**Crystals with the antifluorite structure: isotopically pure lattice thermal conductivity at 300 K, lattice parameter a and density**

The isotopically pure lattice thermal conductivity at 300 K, lattice parameter a and density given here for 14 crystals with the antifluorite structure come from PET-MAD-S 1.6 calculations in UPET. The formula, not the calculation, gives the mean atomic mass.

| crystal | lattice thermal conductivity at 300 K, single isotopes (W/(m K)) | a (Å) | mean atomic mass (u) | density (g/cm³) |
|---|---|---|---|---|
| Li2S | 15 | 5.69 | 15 | 1.66 |
| K2S | 4 | 7.39 | 37 | 1.82 |
| Na2S | 7 | 6.51 | 26 | 1.88 |
| Ca2Si | 9 | 7.15 | 36 | 1.96 |
| Mg2Si | 12 | 6.33 | 26 | 2.01 |
| Li2O | 28 | 4.57 | 10 | 2.08 |
| Na2O | 10 | 5.49 | 21 | 2.49 |
| Na2Se | 5 | 6.78 | 42 | 2.67 |
| Li2Se | 12 | 5.98 | 31 | 2.88 |
| Na2Te | 4 | 7.27 | 58 | 3.00 |
| Sr2Si | 7 | 7.60 | 68 | 3.07 |
| Rb2Se | 2 | 8.04 | 83 | 3.20 |
| Rb2Te | 2 | 8.52 | 100 | 3.21 |
| Li2Te | 10 | 6.50 | 47 | 3.43 |

Li2Te has the highest density in the table (3.43 g/cm³), Li2S the lowest density (1.66 g/cm³). Crystals with a higher density mostly have a higher mean atomic mass. Against this, Na2O has a higher density than K2S (2.49 g/cm³ against 1.82 g/cm³) but a lower mean atomic mass (21 u against 37 u). More room per atom makes K2S the less dense crystal: 33.58 Å³, compared with 13.79 Å³ for Na2O. This more than offsets its heavier atoms. Averaged over the 3 crystals that contain sulfur, the density is 1.79 g/cm³. Over the others it is 2.73 g/cm³. The density does not follow the group in one direction (Li2O 2.08 g/cm³, Li2S 1.66 g/cm³, Li2Se 2.88 g/cm³, Li2Te 3.43 g/cm³).